## Crystals of three elements and their Fermi velocity, density of states near the Fermi level and mean nearest-neighbour distance

Below you'll find the Fermi velocity, density of states near the Fermi level and mean nearest-neighbour distance of 6 crystals of three elements. Everything was calculated in SIESTA at the optB88-vdW level. Just to be clear, the mean atomic mass comes from the formula, not from the calculations.

```
crystal,structure,mean Fermi velocity (×10⁵ m/s),DOS within 0.2 eV of the Fermi level (states/eV per atom),mean nearest-neighbour distance (Å),mean atomic mass (u)
Co2NiCu,P4/mmm,2.38,1.36,2.46,60.03
Al2CoNi,Cm,3.35,0.52,2.47,42.90
RuMoSi,half-Heusler,3.49,0.17,2.52,75.03
TaMoN2,Imm2,4.80,0.36,2.19,76.23
SrAlSi,P-6m2,5.80,0.41,2.79,47.56
HfTaC2,P-6m2,6.07,0.29,2.18,95.87
```

Mean atomic mass and mean nearest-neighbour distance mostly pull in opposite directions in this table. One exception is RuMoSi against Co2NiCu: RuMoSi has the higher mean atomic mass (75.03 u versus 60.03 u), but its mean nearest-neighbour distance is larger, 2.52 Å versus 2.46 Å. The range of mean nearest-neighbour distance runs from 2.18 Å for HfTaC2 up to 2.79 Å for SrAlSi.